### Crystals of space group I4/mcm: volume per atom and density of states near the Fermi level

We calculated the volume per atom and density of states near the Fermi level of 8 crystals of space group I4/mcm with PBE. The calculations used GPAW. The table gives the results. The mean atomic mass follows directly from the composition. It is not computed.

```
crystal  volume per atom (Å³)  DOS within 0.2 eV of the Fermi level (states/eV per atom)  mean atomic mass (u)
Al2Cu                  14.989                                                      0.347                    39
CsAgF3                 18.953                                                      0.220                    60
Ni2B                    8.797                                                      0.630                    43
HgPb2                  29.947                                                      0.484                   205
ZnIn2                  22.969                                                      0.393                    98
Ga2Pd                  16.902                                                      0.400                    82
ZnGa2                  17.965                                                      0.338                    68
ZnAl2                  16.627                                                      0.360                    40
```

For volume per atom, HgPb2 stands at the top with 29.947 Å³. Ni2B stands at the bottom with 8.797 Å³. Crystals with a larger volume per atom tend to have a higher mean atomic mass.

Compare CsAgF3 with Ga2Pd. The volume per atom of CsAgF3 is larger, at 18.953 Å³ against 16.902 Å³. But its mean atomic mass is lower, at 60 u against 82 u. Consider ZnAl2 16.627 Å³, ZnGa2 17.965 Å³, ZnIn2 22.969 Å³. Here one element is replaced by the next one down its group. Each step raises the volume per atom.